The table lists work function and density of states near the Fermi level for 7 single layers. All values were calculated with PBEsol in GPAW.

| crystal | work function (eV) | DOS within 0.2 eV of the Fermi level (states/eV per atom) |
|---|---|---|
| YH | 4.027 | 0.9 |
| CdSnTe2 | 4.310 | 0.4 |
| MgGe12 | 4.543 | 0.5 |
| CrWSn2Te6 | 4.550 | 0.7 |
| In2GeTe4 | 5.133 | 0.2 |
| Nb2PdS6 | 5.682 | 0.2 |
| FeClO | 6.281 | 1.0 |

Compare density of states near the Fermi level with work function. No clear pattern emerges in this table.